Values of density, mean nearest-neighbour distance and formation energy for 9 crystals of space group P4/mmm that contain iron. They were calculated in UPET with PET-OMat-S.

```
crystal	density (g/cm³)	mean nearest-neighbour distance (Å)	formation energy (eV/atom)
Mn2FeSnC	8.5	2.0968	-0.0416
CrFe3	8.0	2.4554	0.0635
Lu2Ga8Fe	8.2	2.7397	-0.4068
K2FeAuH6	4.5	1.9244	-0.0453
K2FeCuH6	3.0	1.8803	0.0170
FeCu3	8.6	2.5342	0.0814
Fe9PdPt2	10.6	2.6361	-0.0330
K2FeAgH6	3.3	1.9340	0.0108
Mn2FeSiC	6.6	2.0144	-0.1489
```

The formation energy does not follow the mean nearest-neighbour distance in any clear way in these data. The formation energy of FeCu3 is 0.0814 eV/atom, the highest here. The formation energy of Lu2Ga8Fe is -0.4068 eV/atom, the lowest here.